The ionisation energy, band gap and electron affinity of films that contain tellurium as calculated

Here we gather the calculated ionisation energy, band gap and electron affinity of 16 films that contain tellurium. Every value was obtained with HSE03 using VASP. Before these calculations, the crystal structures had been relaxed with a different method, namely PBE.

```
crystal           crystal structure                     film  ionisation energy (eV)  band gap (eV)  electron affinity (eV)
Li2Te(111)                        –  11 Å, Li at the surface                   5.010          3.400                    1.61
Sc2GeTe4(100)                 I-4m2                    8.9 Å                   4.960          0.995                    3.97
Na2Li4Te3(111)                    –  11 Å, Na at the surface                   3.163          1.999                    1.16
InCuTe2(110)                  I-42d                    8.9 Å                   5.183          1.256                    3.93
Sc2GeTe3Se(010)                Imm2                    8.8 Å                   4.847          1.028                    3.82
Li4Cu2Te3(111)                    –  11 Å, Cu at the surface                   5.504          1.840                    3.66
Cd2TeS(11-20)                     –   8 Å, Te at the surface                   6.126          2.483                    3.64
Li4In2Te3(111)                    –  11 Å, In at the surface                   4.697          2.044                    2.65
Ge2TeS(010)                      Cm                    6.0 Å                   5.256          1.099                    4.16
ScCuTe2(11-20)                 P3m1                    8.5 Å                   5.367          1.622                    3.75
Pb3Te2S(10-10)                P-3m1                   11.7 Å                   4.851          0.737                    4.11
Pb3TeSe2(100)                  Immm                   12.8 Å                   4.843          1.376                    3.47
Sb4Te3Se3(010)                 C2/m                    8.3 Å                   5.396          1.474                    3.92
Sc2GeTe2Se2(100)               Imm2                    8.6 Å                   4.782          0.937                    3.85
TeO2(010)                P2_12_12_1                   10.2 Å                   6.518          3.801                    2.72
SnPb2TeS2(11-20)               P3m1                    4.3 Å                   4.943          1.756                    3.19
```

On the whole, the electron affinity and the band gap move in opposite directions: where the electron affinity is larger, the band gap is mostly smaller, with some exceptions. A counterexample is provided by Ge2TeS(010), whose electron affinity of 4.16 eV is larger than the 3.85 eV of Sc2GeTe2Se2(100), while its band gap (1.099 eV) is nevertheless larger than the 0.937 eV of Sc2GeTe2Se2(100). The two ends of the table in electron affinity are Ge2TeS(010), with 4.16 eV, and Na2Li4Te3(111), with 1.16 eV, the former having the largest electron affinity and the latter the smallest electron affinity.